Calculations with PBE in GPAW 26.7.0 give the work function and density of states near the Fermi level of the 9 films with (10-10) faces listed in the table below.

| crystal | crystal structure | film | work function (eV) | DOS within 0.2 eV of the Fermi level (states/eV per atom) |
|---|---|---|---|---|
| YSc3Pb2(10-10) | – | 9 Å, Y at the surface | 3.13 | 1.574 |
| Hf(10-10) | – | 11 Å, Hf at the surface | 3.87 | 1.327 |
| Nb3WC2(10-10) | – | 11 Å, W at the surface | 4.06 | 0.614 |
| TiVC2(10-10) | R-3m | 4.3 Å | 4.26 | 0.650 |
| TaNbN2(10-10) | P-3m1 | 5.1 Å | 4.28 | 0.630 |
| Li2Ag3Au(10-10) | – | 8 Å, Au at the surface | 4.43 | 0.290 |
| CoGe2(10-10) | CdI2 type | 7.9 Å | 4.46 | 0.707 |
| HfSi(10-10) | NiAs type | 12.9 Å | 4.48 | 0.267 |
| Pd3P2Te4(10-10) | – | 11 Å, P at the surface | 5.14 | 0.487 |

- Of all the crystals in the table, YSc3Pb2(10-10) has the highest density of states near the Fermi level, 1.574 states/eV per atom, and HfSi(10-10) the lowest, 0.267 states/eV per atom.
- Crystals with a higher density of states near the Fermi level tend to have a smaller work function, though the rule is not without exceptions.
- Compare CoGe2(10-10) with Nb3WC2(10-10). The density of states near the Fermi level is 0.707 states/eV per atom for CoGe2(10-10) and 0.614 states/eV per atom for Nb3WC2(10-10), so that of CoGe2(10-10) is higher. Even so, the work function of CoGe2(10-10), 4.46 eV, is larger than that of Nb3WC2(10-10), 4.06 eV.